Calculated Poisson's ratio and c-axis phonon-limited resistivity at 300 K of crystals that contain niobium

This section turns to 13 crystals that contain niobium, whose Poisson's ratio and c-axis phonon-limited resistivity at 300 K were computed with PBEsol as implemented in the unnamed code and are listed in the table that follows.

```
crystal            Poisson's ratio  c-axis phonon-limited resistivity at 300 K (μΩ cm)
Zr2NbSi2 (P4/mbm)            0.222                                               13.45
TaNb7 (I4/mmm)               0.411                                               20.14
Nb2Mo3 (I4/mmm)              0.324                                                5.63
TaNbC (P3m1)                 0.288                                               18.68
NbNi2Rh (P4/mmm)             0.290                                               10.67
NbNi3 (P6_3/mmc)             0.311                                               31.75
TaNbC2 (P4/nmm)              0.231                                               19.64
NbW4 (R-3m)                  0.300                                                4.13
NbCo6Mo (P-6m2)              0.283                                               11.46
NbMoN (P3m1)                 0.330                                               23.68
NbMo2 (CdI2 type)            0.318                                                4.17
Ti2NbC2N (I4mm)              0.214                                               19.72
Nb3VCN3 (P3m1)               0.246                                               59.61
```

Within this set, TaNb7 has the highest Poisson's ratio, at 0.411, whereas Ti2NbC2N has the lowest Poisson's ratio, at 0.214. No clear relation between the Poisson's ratio and the c-axis phonon-limited resistivity at 300 K emerges from these results. The mean Poisson's ratio is 0.245 among the 4 crystals that contain carbon and 0.310 among those that do not.